The table below lists the Poisson's ratio, mean nearest-neighbour distance and shear modulus of 7 crystals that contain aluminium, all calculated with PET-OMAD-S+D3(BJ) in UPET.

| crystal | structure | Poisson's ratio | mean nearest-neighbour distance (Å) | shear modulus (GPa) |
|---|---|---|---|---|
| NaAlSi2N4 | I-4 | 0.3216 | 1.820 | 77 |
| ScAl3N4 | Pm-3m | 0.1626 | 2.078 | 202 |
| AlIO | Pmmn | 0.2569 | 2.142 | 31 |
| YSc2AlN4 | Cmmm | 0.2316 | 2.175 | 137 |
| Al3In2As5 | Imm2 | 0.3036 | 2.466 | 30 |
| Al2In5SbAs6 | Imm2 | 0.3149 | 2.565 | 25 |
| AlGa4Sb5 | R3m | 0.2880 | 2.615 | 26 |

- A larger mean nearest-neighbour distance and a lower shear modulus tend to go together in these crystals, even if not every crystal fits the pattern.
- Not every pair follows this pattern. Compare ScAl3N4 and NaAlSi2N4: ScAl3N4 has the larger mean nearest-neighbour distance, 2.078 Å to 1.820 Å, and still its shear modulus, 202 GPa, is higher than the 77 GPa of NaAlSi2N4.
- The mean nearest-neighbour distance ranges from 1.820 Å for NaAlSi2N4 up to 2.615 Å for AlGa4Sb5.